**Computed values for crystals with the cubic perovskite structure: density, lattice parameter a and effective electron mass**

The table summarizes RPBE results from SIESTA for the density, lattice parameter a and effective electron mass of 8 crystals with the cubic perovskite structure. Unlike the other columns, the mean atomic mass comes from the formula alone rather than from the calculations.

| crystal | mean atomic mass (u) | density (g/cm³) | a (Å) | electron mass (mₑ) |
|---|---|---|---|---|
| KCaF3 | 27 | 2.40 | 4.551 | 0.6 |
| KZnF3 | 32 | 3.59 | 4.211 | 0.4 |
| YAlO3 | 33 | 5.22 | 3.737 | 0.5 |
| CaSnO3 | 41 | 4.89 | 4.125 | 0.2 |
| BaZrO3 | 55 | 5.94 | 4.261 | 0.5 |
| PbZrO3 | 69 | 7.69 | 4.213 | 0.3 |
| SnPbO3 | 75 | 8.42 | 4.194 | 0.2 |
| HfPbO3 | 87 | 9.81 | 4.187 | 0.3 |

Broadly, crystals with a higher mean atomic mass also tend to have a higher density. CaSnO3 does not fit this tendency: its mean atomic mass is higher than that of YAlO3 (41 u against 33 u), yet its density is lower (4.89 g/cm³ against 5.22 g/cm³).

The heavier atoms of CaSnO3 would on their own make it denser than YAlO3. What tips the balance is the space they occupy: 14.038 Å³ per atom for CaSnO3, against 10.436 Å³ for YAlO3. With density given by mean atomic mass over volume per atom, that difference accounts for the result. The highest density in the table belongs to HfPbO3 (9.81 g/cm³), and the lowest to KCaF3 (2.40 g/cm³).

With RPBE, volumes are usually a little too large, and the densities a little too low as a result.